**Calculated minimum direct gaps of crystals that contain selenium**

This table gives minimum direct gaps for 18 crystals that contain selenium. None of these values are measured. They come from G0W0@PBE calculations carried out in ABINIT 10.8.3. We took the structures as relaxed with r2SCAN and did not relax them again. Unlike the other columns, the mean atomic mass follows from the chemical formula and needs no calculation.

| crystal | structure | minimum direct gap (eV) | mean atomic mass (u) |
|---|---|---|---|
| GaCuSeS | Pmm2 | 0.444 | 61 |
| PbSe | rock salt | 0.499 | 143 |
| Ca2SeS | P-4m2 | 4.641 | 48 |
| HfSnTe2Se2 | C2 | 1.366 | 118 |
| BeSe | wurtzite | 5.331 | 44 |
| K2Se | antifluorite | 3.835 | 52 |
| Na2Se | antifluorite | 3.535 | 42 |
| Sr3SeO2 | P-3m1 | 3.203 | 62 |
| MgCdSeS | Pmm2 | 2.735 | 62 |
| MgSe | wurtzite | 4.026 | 52 |
| BeCdSeS | Pmm2 | 2.564 | 58 |
| HgSe | P3_221 | 1.734 | 140 |
| BeSe | zinc blende | 5.569 | 44 |
| Rb2Se | antifluorite | 3.617 | 83 |
| KNbSe3 | R3m | 1.568 | 74 |
| SrMgSe2 | P4/mmm | 1.666 | 67 |
| CdSe | zinc blende | 1.187 | 96 |
| HgSe | P3_121 | 1.739 | 140 |

Crystals with a higher mean atomic mass mostly have a smaller minimum direct gap, though this is a tendency and not a strict rule. The trend does not hold for HgSe (P3_121) and GaCuSeS. The mean atomic mass is 140 u for HgSe (P3_121) and 61 u for GaCuSeS, while the minimum direct gap is 1.739 eV and 0.444 eV respectively, so the minimum direct gap of HgSe (P3_121) is larger. For Na2Se 3.535 eV, K2Se 3.835 eV, Rb2Se 3.617 eV, where one element moves down its group and the rest is unchanged, the minimum direct gap neither increases nor decreases consistently. The minimum direct gap ranges from 0.444 eV for GaCuSeS to 5.569 eV for BeSe (zinc blende).